Computed mean nearest-neighbour distance and band gap of crystals of space group P2_1

This table gives computed mean nearest-neighbour distance and band gap for 12 crystals of space group P2_1. The calculations used r2SCAN as implemented in GPAW. The mean atomic mass is not a computed result. It follows directly from the chemical formula.

\begin{tabular}{lrrr}
\hline
crystal & mean nearest-neighbour distance (Å) & mean atomic mass (u) & band gap (eV) \\
\hline
PtRuSiGe & 2.517 & 99 & 0.00 \\
RuMoGe2 & 2.468 & 86 & 0.00 \\
Co4Si3Ge & 2.279 & 49 & 0.00 \\
InCo2Sb & 2.525 & 89 & 0.00 \\
SiGe & 2.417 & 50 & 1.13 \\
ZrHfO4 & 2.080 & 56 & 4.27 \\
KAgGeS3 & 2.409 & 53 & 2.34 \\
Ge4SnPb & 2.537 & 103 & 0.00 \\
Pd2Bi2TeSe & 2.727 & 140 & 0.00 \\
Co2SiGe & 2.326 & 55 & 0.00 \\
SiGe4Sn & 2.450 & 73 & 0.25 \\
Pd4Si3Ge & 2.449 & 73 & 0.00 \\
\hline
\end{tabular}

Crystals with a higher mean atomic mass tend to have a larger mean nearest-neighbour distance. The trend is not strict. The trend does not hold for ZrHfO4 and SiGe. ZrHfO4 has a mean atomic mass of 56 u, which is higher than the 50 u of SiGe. Its mean nearest-neighbour distance of 2.080 Å is still smaller than the 2.417 Å of SiGe. At 2.727 Å, Pd2Bi2TeSe shows the largest mean nearest-neighbour distance of the set. ZrHfO4 shows the smallest, with 2.080 Å.